This section reports effective hole mass and effective electron mass of 17 crystals that contain tellurium, computed with GLLB-SC in GPAW. The input structures were relaxed with r2SCAN prior to this work. The mean atomic mass requires no calculation beyond the formula of each crystal.

```
crystal        structure  hole mass (mₑ)  mean atomic mass (u)  electron mass (mₑ)
Ga2TeSe2              P1            0.37                  85.0               0.177
MgZnCdTeSe2       Cmc2_1            0.36                  81.3               0.149
Ca2MgTe3           P-3m1            0.42                  81.2               0.381
Pb2TeS              Pmm2            0.16                 143.5               0.244
ZnCdTe2             P3m1            0.24                 108.2               0.089
Cd6TeSe4S             Cm            0.31                  95.8               0.103
ZnCd3Te4            P3m1            0.23                 114.1               0.089
ZnCdHgTe3           Imm2            0.11                 126.9               0.044
Cs2TeCl6           Fm-3m            2.64                  67.3               0.802
SrCa2Te3           P-3m1            0.41                  91.8               0.368
Be4TeSe3           P-43m            0.36                  50.1               0.333
Zn4TeSeS2             Cm            0.36                  66.5               0.159
ZnCd3Te2Se2         Amm2            0.20                 102.0               0.087
LiGaTe2            I-42d            0.38                  83.0               0.545
Ge2TeS                Cm            0.36                  76.2               0.242
Zn3CdTeSe2S         Pmm2            0.27                  78.3               0.120
CdTe         zinc blende            0.19                 120.0               0.081
```

There is a tendency for the effective electron mass to be larger in crystals whose effective hole mass is larger, with some exceptions. Cd6TeSe4S and Pb2TeS do not follow this tendency. Cd6TeSe4S has the larger effective hole mass (0.31 mₑ against 0.16 mₑ), but its effective electron mass (0.103 mₑ) is smaller than that of Pb2TeS (0.244 mₑ). The largest effective hole mass in the table belongs to Cs2TeCl6 (2.64 mₑ), the smallest to ZnCdHgTe3 (0.11 mₑ).